VASP was used to calculate formation energy and elastic constant C44 at the r2SCAN level for 10 crystals that contain aluminium, and the table reports the values obtained.

| crystal | structure | formation energy (eV/atom) | C44 (GPa) |
|---|---|---|---|
| AlBiO3 | R3c | -2.34 | 61.81 |
| AlPt | P2_13 | -1.12 | 80.99 |
| TiAlRu2 | Heusler | -0.84 | 99.14 |
| TiAlCuPt | F-43m | -0.78 | 97.60 |
| Al2Ru | I4/mmm | -0.76 | 182.94 |
| TaAlCuPt | F-43m | -0.45 | 71.25 |
| AlAgTe2 | I-42d | -0.44 | 24.31 |
| HfAl3 | I4/mmm | -0.44 | 101.54 |
| ZrAlCu2 | Heusler | -0.39 | 70.39 |
| AlCu2Ru | Heusler | -0.04 | 111.27 |

From these data, no systematic connection between formation energy and elastic constant C44 can be stated. The largest value of elastic constant C44 is found for Al2Ru, the smallest for AlAgTe2. The two values are 182.94 GPa and 24.31 GPa. Mean elastic constant C44: 131.12 GPa for the 3 crystals that contain ruthenium, 72.56 GPa for the remaining crystals.